Computed density and mean nearest-neighbour distance for crystals that contain ytterbium

For this table we took 12 crystals that contain ytterbium and ran PBEsol calculations in VASP 6.6.1 to get their density and mean nearest-neighbour distance. The mean atomic mass was simply worked out from each formula and was not part of the calculated results.

| crystal | structure | density (g/cm³) | mean atomic mass (u) | mean nearest-neighbour distance (Å) |
|---|---|---|---|---|
| YbPd2Pb2 | I4/mmm | 11.0 | 160 | 2.84 |
| YbPd3Pt2 | Cmmm | 14.1 | 147 | 2.69 |
| YbPbSe2 | R-3m | 8.4 | 135 | 2.95 |
| YbMn2BiSb | P3m1 | 8.3 | 123 | 2.74 |
| CaYb | Pmmn | 4.5 | 107 | 3.77 |
| YbMg2Sb2 | P-3m1 | 5.6 | 93 | 2.91 |
| YbNi2Ge2 | I4/mmm | 9.3 | 87 | 2.48 |
| YbGeP2 | P3m1 | 5.4 | 77 | 2.49 |
| Ba2YbRuO6 | Fm-3m | 7.6 | 64 | 2.17 |
| YbTiWO6 | P4mm | 7.4 | 56 | 1.94 |
| YbNb2O6 | P4/mmm | 6.4 | 51 | 2.02 |
| YbLuAl2O6 | P-3m1 | 7.4 | 50 | 1.92 |

For mean nearest-neighbour distance, the range ran from 1.92 Å for YbLuAl2O6 up to 3.77 Å for CaYb. On the whole, mean nearest-neighbour distance and mean atomic mass moved together here. Where the mean nearest-neighbour distance was larger, the mean atomic mass was mostly higher. An exception we marked was CaYb. Its mean nearest-neighbour distance of 3.77 Å was larger than the 2.84 Å of YbPd2Pb2, but its mean atomic mass of 107 u came out lower than the 160 u of YbPd2Pb2.